The following table collects calculated values of the mean nearest-neighbour distance, band gap and density for 10 crystals of space group P4/mmm that contain nitrogen. Each value was obtained with LDA, as implemented in SIESTA.

| crystal | mean nearest-neighbour distance (Å) | band gap (eV) | density (g/cm³) |
|---|---|---|---|
| Ga2PN | 2.35 | 0.00 | 5.9 |
| Mn2GaNiN | 2.00 | 0.00 | 8.2 |
| Sc2SN | 2.40 | 0.00 | 4.1 |
| Zr2CN | 2.29 | 0.00 | 7.2 |
| TiCrN2 | 2.05 | 0.00 | 6.1 |
| Sc3InN4 | 2.20 | 0.15 | 5.6 |
| Mg3BN3 | 1.75 | 0.16 | 2.8 |
| Li5InTeN2 | 2.13 | 0.45 | 3.5 |
| Li5GaTeN2 | 2.08 | 0.46 | 3.2 |
| Li5AlTeN2 | 2.07 | 0.51 | 2.7 |

In general, the density falls as the band gap rises, though not in every case. The tendency does not hold for Sc3InN4 and Sc2SN. Of the two, Sc3InN4 has the larger band gap, at 0.15 eV compared with 0.00 eV. Its density, however, is higher: 5.6 g/cm³ compared with 4.1 g/cm³. Averaged over the 3 crystals that contain tellurium, the band gap is 0.47 eV. The remaining crystals average 0.04 eV. The series Li5AlTeN2 0.51 eV, Li5GaTeN2 0.46 eV, Li5InTeN2 0.45 eV shows the band gap decreasing steadily as one element moves down its group.